## Results for crystals of four elements: Debye temperature, band gap and Poisson's ratio

The table below lists the Debye temperature, band gap and Poisson's ratio of 8 crystals of four elements, all calculated with PBEsol in VASP 6.6.1.

```
crystal             elastic Debye temperature (K)  band gap (eV)  Poisson's ratio
Sr3ZrTi2O9 (P-3m1)                         636.58            2.2           0.2506
Al3GaSb3As (Pm)                            287.72            0.5           0.2718
Al3InAs3P (Amm2)                           352.69            1.3           0.2776
MgAlSe2I (P2/m)                            225.85            1.0           0.2827
Mg2Al3GaO8 (R-3m)                          752.94            4.4           0.2870
NaAgH2O2 (Pma2)                            271.33            1.3           0.3222
CaCdC2O6 (R-3)                             432.48            3.5           0.3369
Cs2CuAgO2 (C2/m)                           124.23            1.2           0.3771
```

There is a rough trend that the band gap is larger where the Debye temperature is higher. The trend breaks for Al3GaSb3As and Cs2CuAgO2. Al3GaSb3As has a Debye temperature of 287.72 K and Cs2CuAgO2 one of 124.23 K, yet the band gap is 0.5 eV for Al3GaSb3As and 1.2 eV for Cs2CuAgO2, so smaller for Al3GaSb3As. The band gap ranges from 0.5 eV for Al3GaSb3As up to 4.4 eV for Mg2Al3GaO8. Averaged over the 5 crystals that contain oxygen, the band gap is 2.5 eV. For the rest it is 0.9 eV. The band gaps from PBEsol typically fall short of the measured ones.